# Elemental crystals compared by product of resistivity and mean free path, c-axis Drude plasma energy and volume per atom

The table lists product of resistivity and mean free path, c-axis Drude plasma energy and volume per atom for 8 elemental crystals. All values were calculated with LDA in SIESTA.

| crystal | structure | resistivity × mean free path (×10⁻¹⁶ Ω m²) | c-axis Drude plasma energy (eV) | volume per atom (Å³) |
|---|---|---|---|---|
| Sn | I4_1/amd | 8.213 | 8.607 | 26.7 |
| Bi | hcp | 7.473 | 9.131 | 30.4 |
| Al | I4_1/amd | 4.796 | 13.290 | 18.5 |
| Ag | hcp | 7.938 | 9.331 | 16.0 |
| Tl | hcp | 10.658 | 8.910 | 27.9 |
| Si | I4_1/amd | 6.127 | 10.852 | 14.9 |
| In | I4/mmm | 6.747 | 10.626 | 25.1 |
| Ti | hcp | 10.989 | 4.122 | 16.2 |

Ti has the largest product of resistivity and mean free path in the table: 10.989 ×10⁻¹⁶ Ω m². Al has the smallest: 4.796 ×10⁻¹⁶ Ω m². The trend is negative. A larger product of resistivity and mean free path usually comes with a lower c-axis Drude plasma energy. Compare Ag with Bi. The product of resistivity and mean free path of Ag is larger, at 7.938 ×10⁻¹⁶ Ω m² against 7.473 ×10⁻¹⁶ Ω m². The c-axis Drude plasma energy of Ag is higher, at 9.331 eV against 9.131 eV. This breaks the trend.